## Formation energy, density and mean nearest-neighbour distance of crystals of three elements

In this table, 16 crystals of three elements appear with their formation energy, density and mean nearest-neighbour distance. None of the numbers were measured. All were calculated with LDA in VASP.

```
crystal     structure  formation energy (eV/atom)  density (g/cm³)  mean nearest-neighbour distance (Å)
CoCuAg           I4mm                      0.2969            10.25                               2.4947
InCoCu           P3m1                      0.1107             9.94                               2.5349
LiAuSn2         P-3m1                     −0.3413             8.69                               2.6968
LiTaO3         P4/mbm                     −2.9621             7.08                               2.0368
Zr2GeO6          Immm                     −2.9914             6.41                               2.0976
Nb2Al3Ni     P6_3/mmc                     −0.5285             6.30                               2.5271
Ba3GeO5        I4/mcm                     −2.8251             6.27                               2.1713
GaInSe2        I4/mcm                     −0.4542             6.01                               2.5927
Pd3Ru2Si10     I4/mmm                     −0.3291             5.85                               2.4255
NbSeS             R3m                     −1.0634             5.80                               2.4897
NbVO4          Pmn2_1                     −2.8862             5.48                               1.9270
In2SbP          P-4m2                     −0.1028             5.47                               2.6200
Al3CoCu          P3m1                     −0.4543             5.01                               2.3904
Sc2SeO2        I4/mmm                     −3.1969             4.75                               2.2506
Si2GeSn2         Imm2                      0.1281             4.75                               2.4930
Cs4BaNa7        P-3m1                      0.0231             2.28                               3.9036
```

At the top end of the formation energy range stands CoCuAg with 0.2969 eV/atom. The bottom end is Sc2SeO2 with −3.1969 eV/atom. As a tendency, formation energy and mean nearest-neighbour distance rise together. Entries with a higher formation energy generally show a larger mean nearest-neighbour distance. Not every pair follows this. CoCuAg has a higher formation energy than LiAuSn2, 0.2969 eV/atom against −0.3413 eV/atom, yet its mean nearest-neighbour distance is smaller: 2.4947 Å against 2.6968 Å. Averaged over the 5 crystals that contain oxygen, the formation energy is −2.9723 eV/atom, against −0.2468 eV/atom for the rest.